**Minimum optical phonon frequency, elastic constant C12 and Young's modulus calculated for crystals that contain boron**

I calculated the minimum optical phonon frequency, elastic constant C12 and Young's modulus of 13 crystals that contain boron with MACE-MPA-0, using MACE 0.3.16, and collected the results in the following table.

| crystal | structure | min. optical phonon at Γ (cm⁻¹) | C12 (GPa) | Young's modulus (GPa) |
|---|---|---|---|---|
| GaBO3 | R-3c | 199.2 | 145 | 251.24 |
| InBSbAs | R3m | 58.0 | 39 | 55.60 |
| Al2NiB6 | R-3m | 68.0 | 199 | 142.62 |
| ZrTa2B3 | P-3m1 | 120.8 | 130 | 363.58 |
| ZrZnB2O6 | R-3 | 139.5 | 115 | 159.34 |
| AgSiBO4 | I-4 | 95.2 | 63 | 128.46 |
| HfFeB | P-62m | 108.2 | 116 | 303.09 |
| LaSc2BO6 | R32 | -77.0 | 118 | 106.16 |
| WMoB2 | I4_1md | 123.6 | 282 | 546.38 |
| B2SeC | I-42d | 204.2 | 132 | 310.21 |
| TiVB2 | P4/mmm | 197.5 | 209 | 357.97 |
| InB5Sb4P2 | P3m1 | 37.6 | 80 | 111.91 |
| MnMoB2 | I4_1md | 138.0 | 139 | 409.88 |

When the crystals were compared, those with a higher elastic constant C12 mostly also had a higher Young's modulus. Al2NiB6 and ZrTa2B3 went against this. With 199 GPa, Al2NiB6 had a higher elastic constant C12 than ZrTa2B3, which had 130 GPa. Even so, the Young's modulus of Al2NiB6, 142.62 GPa, was lower than that of ZrTa2B3, 363.58 GPa. When the phonon calculation gave an imaginary frequency, we wrote it in the table as a negative value. This indicated that the structure was not stable in the form we used.